Below are calculated minimum direct gap, elastic constant C33 and elastic constant C11 for 6 crystals that contain scandium. Method: LDA, program: VASP.

| crystal | structure | minimum direct gap (eV) | C33 (GPa) | C11 (GPa) |
|---|---|---|---|---|
| CuScO2 | R-3m | 2.2 | 429.01 | 231.7 |
| ScGaN2 | P3m1 | 2.4 | 202.79 | 274.6 |
| Sc2AlGaO6 | P-6m2 | 3.5 | 315.90 | 338.4 |
| ScAl4GaN6 | P3m1 | 3.0 | 338.23 | 347.7 |
| YSc2InN4 | P4/mmm | 0.5 | 379.74 | 381.7 |
| ScAlN2 | P4/mmm | 0.5 | 434.32 | 512.6 |

Splitting the table: 3 crystals contain gallium, and their mean minimum direct gap is 3.0 eV, against 1.1 eV for the remaining ones. As a rule, though with exceptions, the elastic constant C33 is lower where the minimum direct gap is larger. CuScO2 and YSc2InN4 go against this. CuScO2 has the larger minimum direct gap of the two (2.2 eV against 0.5 eV), yet its elastic constant C33 is higher: 429.01 GPa against 379.74 GPa.